## Computed net spin moment per atom and density of selected crystals that contain cobalt

The table below lists the net spin moment per atom and density of 13 crystals that contain cobalt, calculated with WC in GPAW.

```
crystal     structure  net moment per atom (μB)  density (g/cm³)
CoAg        CsCl type                     0.812            10.07
TiCo        CsCl type                     0.327             6.93
BaCaCoWO6       F-43m                     0.299             6.92
CoCu2       CdI2 type                     0.476             9.27
AlCo             R-3m                     0.296             5.92
FeCo        CsCl type                     2.211             8.58
Ba2CoWO6        Fm-3m                     0.300             7.83
TaCo        CsCl type                     0.000            14.14
MnAlCo2       Heusler                     1.005             7.37
Ca2CoWO6        Fm-3m                     0.288             5.96
Fe4Co2SiGe      P-4m2                     1.239             8.32
CoW         CsCl type                     0.000            15.34
CoRu        CsCl type                     0.807            10.94
```

The 4 crystals that contain tungsten have a mean net spin moment per atom of 0.222 μB, and the others one of 0.797 μB. The net spin moment per atom does not follow the density in any clear way here.